The following table gathers calculated effective hole mass and minimum direct gap for 7 crystals that contain aluminium. The calculations were performed in SIESTA at the PBE level. The geometries used here are those obtained from an earlier relaxation with PBEsol.

```
crystal     structure  hole mass (mₑ)  minimum direct gap (eV)
MgAl2O4        spinel           2.304                     5.33
LuAlGa2O6          R3           1.988                     3.32
Al2S3            R-3c           0.721                     2.76
AlB2PN2         I-4m2           0.383                     1.24
AlGa2P3          P3m1           0.251                     2.04
Sc2AlGaSb4       P3m1           0.226                     0.68
GaAlSb2            Cm           0.114                     0.82
```

In most cases, the crystal with the larger effective hole mass of a given pair is also the one with the larger minimum direct gap. Compare AlB2PN2 with AlGa2P3: the effective hole mass is larger for AlB2PN2 (0.383 mₑ, against 0.251 mₑ), whereas the minimum direct gap is smaller (1.24 eV, against 2.04 eV). Averaged over the 4 crystals that contain gallium, the minimum direct gap is 1.71 eV, compared with 3.11 eV for the others. The extremes of minimum direct gap are found in MgAl2O4 (5.33 eV) and Sc2AlGaSb4 (0.68 eV).